# Densities of states near the Fermi level for a set of crystals that contain titanium

Calculated densities of states near the Fermi level are given for 10 crystals that contain titanium. The calculations used optB88-vdW and were run in VASP. Geometry relaxation had been carried out with PBEsol and was not repeated here. Mean atomic masses in the table are derived from the formulae, not from the calculations.

| crystal | structure | mean atomic mass (u) | DOS within 0.2 eV of the Fermi level (states/eV per atom) |
|---|---|---|---|
| TiC | rock salt | 29.94 | 0.15 |
| TiNbSi4 | F222 | 42.19 | 0.26 |
| TiSi | Pnma | 37.98 | 0.30 |
| ZrTiSi4 | F222 | 41.91 | 0.35 |
| TiSi2 | Fddd | 34.68 | 0.37 |
| ZrTiV2Si4 | Pmmm | 44.16 | 0.58 |
| HfTi2NiSi4 | P4/mmm | 55.66 | 0.59 |
| TiMoN | Imma | 52.61 | 0.61 |
| TiCoSi | P-62m | 44.96 | 0.74 |
| TiCo4Mo | F-43m | 63.26 | 1.75 |

There is a tendency for the density of states near the Fermi level to be higher in crystals whose mean atomic mass is higher, with some exceptions. A counterexample is TiNbSi4 against TiSi2: its mean atomic mass is higher (42.19 u against 34.68 u), but its density of states near the Fermi level of 0.26 states/eV per atom is lower than the 0.37 states/eV per atom of TiSi2. At the upper end of the density of states near the Fermi level range is TiCo4Mo with 1.75 states/eV per atom. At the lower end is TiC with 0.15 states/eV per atom.